### Effective hole mass and band gap of crystals that contain sulfur

Calculations with BLYP, run in SIESTA 5.4.2, supply the effective hole mass and band gap of the 6 crystals that contain sulfur in the table. The structures we use had previously been relaxed with a different method, PBEsol. The calculations play no part in the mean atomic mass, which the formula already gives.

```
crystal           hole mass (mₑ)  mean atomic mass (u)  band gap (eV)
CaH2CS3Cl (C2/m)            1.12                 23.22           0.48
ZnS (P6_3mc)                0.42                 48.72           2.54
Zn5Cd3S8 (Cm)               0.44                 57.54           1.83
Zn3Cd5S8 (Cm)               0.42                 63.42           1.55
ZnCd7S8 (Cm)                0.38                 69.30           1.39
CdS (P6_3mc)                0.33                 72.23           1.35
```

Crystals with a larger effective hole mass tend to have a lower mean atomic mass. One exception involves Zn5Cd3S8 and ZnS. Although Zn5Cd3S8 has the larger effective hole mass, with 0.44 mₑ against 0.42 mₑ, its mean atomic mass of 57.54 u is higher than that of ZnS, 48.72 u. The effective hole mass ranges from 0.33 mₑ for CdS to 1.12 mₑ for CaH2CS3Cl.